Calculated values of formation energy, volume per atom and isotopically pure lattice thermal conductivity at 300 K for crystals of space group P-43m

We calculated the formation energy, volume per atom and isotopically pure lattice thermal conductivity at 300 K of 10 crystals of space group P-43m with PET-OMat-S, running UPET, and the values are set out in the table below. The mean atomic mass was not a result of the calculations. It followed directly from the formula.

\begin{tabular}{lrrrr}
\hline
crystal & mean atomic mass (u) & formation energy (eV/atom) & volume per atom (Å³) & lattice thermal conductivity at 300 K, single isotopes (W/(m K)) \\
\hline
Al3GaP4 & 34.32 & -0.5760 & 20.884 & 42.7 \\
Al3BP4 & 26.96 & -0.4228 & 18.345 & 69.6 \\
AlIn3P4 & 61.92 & -0.3246 & 24.860 & 32.8 \\
B4P3N & 18.77 & -0.2877 & 10.246 & 117.7 \\
Al4Sb3P & 63.02 & -0.2239 & 27.609 & 31.2 \\
AlB3P4 & 22.91 & -0.2191 & 13.985 & 87.3 \\
GaB3P4 & 28.26 & -0.2061 & 13.848 & 85.5 \\
Al3InSb4 & 85.35 & -0.1286 & 31.684 & 16.3 \\
Si7Ge & 33.65 & 0.0080 & 20.768 & 70.1 \\
Si5Ge3 & 44.79 & 0.0213 & 21.527 & 91.4 \\
\hline
\end{tabular}

Among the crystals of the table, B4P3N had the highest isotopically pure lattice thermal conductivity at 300 K, at 117.7 W/(m K), and Al3InSb4 the lowest, at 16.3 W/(m K). In most cases, a crystal with a higher isotopically pure lattice thermal conductivity at 300 K than another had a smaller volume per atom.

This did not hold for Si5Ge3 and Al3BP4. The isotopically pure lattice thermal conductivity at 300 K of Si5Ge3 was higher (91.4 W/(m K) against 69.6 W/(m K)), while its volume per atom was larger (21.527 Å³ against 18.345 Å³). Crystals that contain aluminium, of which there were 6, had a mean isotopically pure lattice thermal conductivity at 300 K of 46.6 W/(m K), compared with 91.2 W/(m K) for all others.